Below, 10 crystals that contain lead with their elastic constant C44 and shear modulus, each value calculated at the PET-OMat-S level in UPET.

| crystal | structure | C44 (GPa) | shear modulus (GPa) |
|---|---|---|---|
| Sc3PbB | Pm-3m | 60.86 | 68 |
| ZnNi2Pb | Heusler | 20.61 | 16 |
| Li4InAgPb2 | R-3m | 12.45 | 15 |
| Si2Pb | P3m1 | 25.89 | 28 |
| ZnPbTe2 | R-3m | 13.42 | 10 |
| Li2MgGe2Pb | R3m | 18.93 | 20 |
| CaSn2Pb | P4/mmm | 19.82 | 19 |
| Pb3SeS2 | P-3m1 | 39.35 | 25 |
| Ge2SnPb | R3m | 19.82 | 22 |
| Cs2CdPbBr6 | P4/mmm | 5.37 | 8 |

Of all entries, Sc3PbB has the highest shear modulus, at 68 GPa. Cs2CdPbBr6 has the lowest, at 8 GPa. Crystals with a higher shear modulus tend to have a higher elastic constant C44 as well, though not without exceptions. Li2MgGe2Pb and ZnNi2Pb do not fit the tendency. The shear modulus of Li2MgGe2Pb is higher (20 GPa against 16 GPa), while its elastic constant C44 is lower (18.93 GPa against 20.61 GPa).